Calculated degree of spin polarisation near the Fermi level, density of states near the Fermi level and net spin moment per atom of crystals that contain niobium

Calculated with PBE in VASP 6.6.1, the degree of spin polarisation near the Fermi level, density of states near the Fermi level and net spin moment per atom of 9 crystals that contain niobium are summarized in the following table.

| crystal | degree of spin polarisation (%) | DOS within 0.2 eV of the Fermi level (states/eV per atom) | net moment per atom (μB) |
|---|---|---|---|
| NbMn (Cmmm) | 38 | 1.2 | 0.3 |
| NbMnRu2 (Heusler) | 67 | 0.7 | 1.0 |
| NbCrMo2N4 (P2/m) | 1 | 0.5 | 0.1 |
| NbCo3Rh3W (P-4m2) | 9 | 0.8 | 0.1 |
| TiNbAl2Co4 (P4/mmm) | 91 | 0.4 | 0.4 |
| Nb2MnSi6 (C222) | 51 | 0.3 | 0.1 |
| TiNbAl4 (F222) | 11 | 1.0 | 0.1 |
| Ti2Nb3C2N3 (Amm2) | 8 | 0.6 | 0.0 |
| Nb4VN5 (C2/m) | 6 | 0.5 | 0.0 |

At 91 %, the degree of spin polarisation near the Fermi level of TiNbAl2Co4 is the highest in the table. That of NbCrMo2N4, 1 %, is the lowest. With few exceptions, the net spin moment per atom is larger where the degree of spin polarisation near the Fermi level is higher. For Ti2Nb3C2N3 and NbCrMo2N4, the trend does not hold: the degree of spin polarisation near the Fermi level is 8 % for Ti2Nb3C2N3 and 1 % for NbCrMo2N4, whereas the net spin moment per atom is 0.0 μB and 0.1 μB, respectively, so the net spin moment per atom of Ti2Nb3C2N3 is smaller. For the 3 entries that contain nitrogen, the mean degree of spin polarisation near the Fermi level is 5 %, against 44 % for the others.